Calculated band gaps for 9 crystals of space group R3 are given in the table. The calculations used PBE0@PBE as implemented in GPAW 26.7.0. The crystal structures had been relaxed with PBEsol before these calculations. Note that the mean atomic mass column comes from the chemical formula, not from the calculations. These results say nothing about whether all the crystals can be made, and a number of them are purely hypothetical.

| crystal | mean atomic mass (u) | band gap (eV) |
|---|---|---|
| ZrCdAu6Se3S3 | 122.8 | 1.51 |
| Hf3Sn3N8 | 71.7 | 2.92 |
| Zn3SeS2 | 56.5 | 3.68 |
| CsCdAs3O6 | 51.5 | 4.54 |
| HfZn2GeO6 | 47.8 | 5.72 |
| MgZnGeSnO6 | 37.7 | 4.91 |
| YAlO3 | 32.8 | 6.60 |
| Si3Ge3N8 | 29.6 | 5.32 |
| Li7BiO6 | 25.3 | 4.51 |

There is a general tendency for the band gap to be smaller in crystals whose mean atomic mass is higher, with some departures. An exception is HfZn2GeO6: its mean atomic mass (47.8 u) is higher than that of Li7BiO6 (25.3 u), yet its band gap (5.72 eV) is larger than that of Li7BiO6 (4.51 eV). The 5 crystals that contain oxygen have a mean band gap of 5.26 eV, against 3.36 eV for the others.